### Lattice parameter a and formation energy of crystals of space group I4/mmm that contain zinc

The numbers below are calculated, not measured. They give lattice parameter a and formation energy for 9 crystals of space group I4/mmm that contain zinc, from PBE runs in the unnamed plane-wave code.

```
crystal      a (Å)  formation energy (eV/atom)
ZnPb2Cl6      4.83                       -1.03
ZnPb2F6       4.03                       -2.30
Na4ZnTe2Cl2   5.68                       -1.05
Zn6SnSe7      3.88                       -0.39
Li2Nb2ZnO7    3.94                       -2.14
HfTiV2Zn12    5.53                       -0.11
ZnPb3         4.83                        0.12
Nd2ZnO4       3.89                       -2.61
ZnAu2Sb2      3.94                        0.17
```

The lattice parameter a ranges from 3.88 Å for Zn6SnSe7 to 5.68 Å for Na4ZnTe2Cl2. I looked for a relation between lattice parameter a and formation energy. In this table there isn't a clear one. Nd2ZnO4 and ZnAu2Sb2 have nearly the same lattice parameter a, 3.89 Å and 3.94 Å. Their formation energies differ clearly: -2.61 eV/atom against 0.17 eV/atom.